Computed with LDA (VASP): volume per atom, band gap, linear thermal expansion coefficient at 300 K and density of states near the Fermi level for 6 crystals with the rock-salt structure.

<table>
<tr><th>crystal</th><th>volume per atom (Å³)</th><th>band gap (eV)</th><th>linear thermal expansion at 300 K (×10⁻⁶/K)</th><th>DOS within 0.2 eV of the Fermi level (states/eV per atom)</th></tr>
<tr><td>ScS</td><td>16.66</td><td>0.00</td><td>11.20</td><td>0.492</td></tr>
<tr><td>ScSe</td><td>19.14</td><td>0.00</td><td>12.98</td><td>0.575</td></tr>
<tr><td>TaC</td><td>10.83</td><td>0.00</td><td>5.20</td><td>0.310</td></tr>
<tr><td>ScP</td><td>17.66</td><td>0.00</td><td>8.88</td><td>0.134</td></tr>
<tr><td>TiN</td><td>9.11</td><td>0.00</td><td>6.06</td><td>0.397</td></tr>
<tr><td>ScN</td><td>10.90</td><td>0.00</td><td>7.12</td><td>0.036</td></tr>
</table>

At 12.98 ×10⁻⁶/K, the linear thermal expansion coefficient at 300 K of ScSe is the largest here. The linear thermal expansion coefficient at 300 K of TaC, 5.20 ×10⁻⁶/K, is the smallest. The volume per atom and the linear thermal expansion coefficient at 300 K tend to move together: larger volume per atom, larger linear thermal expansion coefficient at 300 K. One exception is TaC. Its volume per atom is larger than that of TiN (10.83 Å³ vs 9.11 Å³), but its linear thermal expansion coefficient at 300 K is smaller (5.20 ×10⁻⁶/K vs 6.06 ×10⁻⁶/K).

LDA tends to underestimate volumes slightly, so the densities here are likely slightly high.